Longitudinal speed of sound, shear modulus, mean nearest-neighbour distance and formation energy for a set of crystals of space group C222

We start with a table of 8 crystals of space group C222. Its columns show the longitudinal speed of sound, shear modulus, mean nearest-neighbour distance and formation energy, each calculated with SevenNet at the SevenNet-l3i5 level.

```
crystal      longitudinal speed of sound (km/s)  shear modulus (GPa)  mean nearest-neighbour distance (Å)  formation energy (eV/atom)
ZrTi2NbO8                                  6.88                   31                                 2.01                       −2.94
Zr2CoNi3Si4                                6.40                   57                                 2.38                       −0.83
ZrHfNb2O8                                  5.99                   27                                 2.06                       −2.88
YCo2Ni2B                                   5.60                   54                                 2.24                       −0.40
Hf2TiO6                                    4.75                   15                                 1.88                       −3.19
AlIn5Sb2As4                                3.72                   19                                 2.65                       −0.23
CoCuSn8                                    2.96                   10                                 2.71                       −0.04
NiCuSn8                                    2.86                    8                                 2.76                       −0.04
```

Of the crystals in the table, ZrTi2NbO8 has the highest longitudinal speed of sound, at 6.88 km/s, and NiCuSn8 has the lowest, at 2.86 km/s. Broadly speaking, where the shear modulus is higher, the longitudinal speed of sound is higher as well. Compare Zr2CoNi3Si4 with ZrTi2NbO8. Although Zr2CoNi3Si4 has the higher shear modulus of the two (57 GPa and 31 GPa), its longitudinal speed of sound of 6.40 km/s is lower than the 6.88 km/s of ZrTi2NbO8. Splitting the table in two is useful here: the 3 crystals that contain zirconium average 6.42 km/s in longitudinal speed of sound, and the others average 3.98 km/s.